**A table of maximum gap near the Fermi level and maximum atomic spin moment for point defects in crystals that contain sulfur**

The table lists the maximum gap near the Fermi level and maximum atomic spin moment of 13 point defects in crystals that contain sulfur, all calculated with r2SCAN in VASP.

| crystal | crystal structure | defect | max. gap near the Fermi level (eV) | max. spin moment of an atom (μB) |
|---|---|---|---|---|
| Cu2ZnSnS4 | I-42m | Mn-doped, cell of 32 atoms | 0.27 | 4.0 |
| GeSnTeS | R3m | Al-doped, cell of 28 atoms | 0.28 | 0.1 |
| CrAl3Cd2S8 | R-3m | S vacancy (next to 3 Al and 1 Cd), cell of 27 atoms | 0.76 | 3.0 |
| Ga4Se3S | – | Se-on-Ga antisite (site 4 of 4), sheet, cell of 32 atoms | 0.90 | 0.2 |
| KS | P-62m | P-doped, cell of 36 atoms | 0.96 | 0.3 |
| InS | Pnnm | Mn-doped, cell of 32 atoms | 0.96 | 4.1 |
| WSeS | – | 25% Bi, sheet | 1.11 | 0.2 |
| ZrSeS2 | – | V-doped, sheet, cell of 32 atoms | 1.18 | 1.3 |
| Ga2TeS2 | I4_1md | Pb-doped, cell of 30 atoms | 1.19 | 0.3 |
| CdS | zinc blende | Fe-doped, cell of 32 atoms | 1.33 | 3.4 |
| Rb2MnS2 | Ibam | H interstitial, cell of 31 atoms | 1.48 | 4.4 |
| MgCd5S6 | P3m1 | Cd vacancy (site 3 of 5), cell of 47 atoms | 1.63 | 0.3 |
| Li3NbS4 | P-43m | 25% As | 2.04 | 0.3 |

The maximum atomic spin moment does not follow the maximum gap near the Fermi level in any clear way here.